Listed are 8 crystals of space group Pnc2 with their band gap and formation energy, as calculated with PBEsol in Quantum ESPRESSO. Mean atomic masses are taken from the formulas, not from the calculations.

| crystal | band gap (eV) | mean atomic mass (u) | formation energy (eV/atom) |
|---|---|---|---|
| ScTaO4 | 3.612 | 48.3 | −3.26 |
| Y2TaNbO8 | 3.047 | 48.3 | −3.11 |
| TaNbAl2O8 | 2.986 | 38.0 | −2.95 |
| Sc2TaNbO8 | 2.971 | 41.0 | −3.15 |
| HfWO4 | 0.000 | 71.1 | −2.58 |
| Ti2TaNbO8 | 0.000 | 41.5 | −2.90 |
| WMoO4 | 0.000 | 57.3 | −2.00 |
| TiWO4 | 0.000 | 49.3 | −2.46 |

For TaNbAl2O8 and Ti2TaNbO8, the formation energy is nearly equal (−2.95 eV/atom, −2.90 eV/atom), whereas the band gap is clearly not (2.986 eV, 0.000 eV). A higher formation energy generally goes with a smaller band gap in this set. An exception: the formation energy of Y2TaNbO8 is higher than that of Sc2TaNbO8 (−3.11 eV/atom against −3.15 eV/atom), whereas its band gap is larger (3.047 eV against 2.971 eV). Separating the 5 crystals that contain tantalum gives a mean band gap of 2.523 eV for them and 0.000 eV for the rest. The band gaps here come from PBEsol, which usually gives smaller values than measurement. Some of these crystals exist only on paper, and calculations of this kind cannot show which of them can be made.